## Computed substitution energy and density of states near the Fermi level across point defects in crystals that contain carbon

Using VASP with PBE, we computed the substitution energy and density of states near the Fermi level for a set of 14 point defects in crystals that contain carbon, listed in the table that follows.

```json
[
  {"crystal": "Si5Ge3C2", "crystal structure": "R3m", "defect": "In-doped, cell of 30 atoms", "substitution energy (eV)": -1.160, "DOS within 0.4 eV of the Fermi level (states/eV per atom)": 0.132},
  {"crystal": "Si5C", "crystal structure": "P3m1", "defect": "As-doped, cell of 24 atoms", "substitution energy (eV)": 0.174, "DOS within 0.4 eV of the Fermi level (states/eV per atom)": 0.155},
  {"crystal": "ZrC", "crystal structure": "rock salt", "defect": "N-doped, cell of 32 atoms", "substitution energy (eV)": -2.084, "DOS within 0.4 eV of the Fermi level (states/eV per atom)": 0.164},
  {"crystal": "HfTiC2", "crystal structure": "R-3m", "defect": "Nb-doped, cell of 28 atoms", "substitution energy (eV)": 0.061, "DOS within 0.4 eV of the Fermi level (states/eV per atom)": 0.173},
  {"crystal": "ScTaC2", "crystal structure": "R-3m", "defect": "Si-doped, cell of 28 atoms", "substitution energy (eV)": 2.722, "DOS within 0.4 eV of the Fermi level (states/eV per atom)": 0.194},
  {"crystal": "SiC", "crystal structure": "Pmm2", "defect": "H-doped, +2.4% biaxial strain in the (010) plane, cell of 32 atoms", "substitution energy (eV)": 1.982, "DOS within 0.4 eV of the Fermi level (states/eV per atom)": 0.214},
  {"crystal": "Hf4CN3", "crystal structure": "Pm-3m", "defect": "S-doped, cell of 32 atoms", "substitution energy (eV)": 2.619, "DOS within 0.4 eV of the Fermi level (states/eV per atom)": 0.281},
  {"crystal": "TaNbC2", "crystal structure": "R-3m", "defect": "Sc-doped, cell of 28 atoms", "substitution energy (eV)": -0.834, "DOS within 0.4 eV of the Fermi level (states/eV per atom)": 0.324},
  {"crystal": "HfTa2AlC2", "crystal structure": "P-6m2", "defect": "Si-doped, cell of 36 atoms", "substitution energy (eV)": 0.255, "DOS within 0.4 eV of the Fermi level (states/eV per atom)": 0.367},
  {"crystal": "NbSiC2", "crystal structure": "P3m1", "defect": "P-doped, cell of 36 atoms", "substitution energy (eV)": 0.076, "DOS within 0.4 eV of the Fermi level (states/eV per atom)": 0.379},
  {"crystal": "HfNbAlC", "crystal structure": "P-3m1", "defect": "P-doped, cell of 32 atoms", "substitution energy (eV)": 0.951, "DOS within 0.4 eV of the Fermi level (states/eV per atom)": 0.382},
  {"crystal": "TaCrMoC3", "crystal structure": "P3m1", "defect": "N-doped, +1% biaxial strain in the (0001) plane, cell of 24 atoms", "substitution energy (eV)": -0.924, "DOS within 0.4 eV of the Fermi level (states/eV per atom)": 0.450},
  {"crystal": "Sc2Nb2BC", "crystal structure": "Cm", "defect": "P-doped, cell of 24 atoms", "substitution energy (eV)": -0.644, "DOS within 0.4 eV of the Fermi level (states/eV per atom)": 0.617},
  {"crystal": "TaC", "crystal structure": "WC type", "defect": "O-doped, cell of 36 atoms", "substitution energy (eV)": -4.054, "DOS within 0.4 eV of the Fermi level (states/eV per atom)": 0.705}
]
```

Sorting by density of states near the Fermi level leaves the substitution energy without a clear pattern. The highest substitution energy belongs to Si-doped ScTaC2 and the lowest substitution energy to O-doped TaC, with 2.722 eV and −4.054 eV respectively. We consider neutral defects only, with energies given for atoms exchanged with the pure elements.